Calculations with SevenNet-0, carried out in SevenNet 0.13.0, yielded the transverse speed of sound, bulk modulus, minimum optical phonon frequency and mean nearest-neighbour distance of the 8 crystals of space group Cmcm that contain oxygen shown in the table.

| crystal | transverse speed of sound (km/s) | bulk modulus (GPa) | min. optical phonon at Γ (cm⁻¹) | mean nearest-neighbour distance (Å) |
|---|---|---|---|---|
| CaRuO3 | 3.16 | 143 | 93.9 | 2.0896 |
| Sc2SnO5 | 3.59 | 148 | 98.0 | 2.0569 |
| MgZr2O5 | 3.58 | 137 | 79.3 | 2.0518 |
| Ti2AlO5 | 3.97 | 177 | 118.1 | 1.8953 |
| MgGe2O5 | 3.85 | 163 | 113.5 | 1.8846 |
| MgWO4 | 2.47 | 48 | 80.0 | 1.8542 |
| MgMoO4 | 3.00 | 52 | 100.8 | 1.8400 |
| BaSO4 | 2.04 | 43 | 27.9 | 1.7017 |

The highest minimum optical phonon frequency in the table is found for Ti2AlO5 (118.1 cm⁻¹), the lowest for BaSO4 (27.9 cm⁻¹). In most cases, the minimum optical phonon frequency is higher where the bulk modulus is higher. The tendency is not followed by CaRuO3 and MgMoO4. Although the bulk modulus of CaRuO3 is higher (143 GPa against 52 GPa), its minimum optical phonon frequency is lower than that of MgMoO4 (93.9 cm⁻¹ against 100.8 cm⁻¹).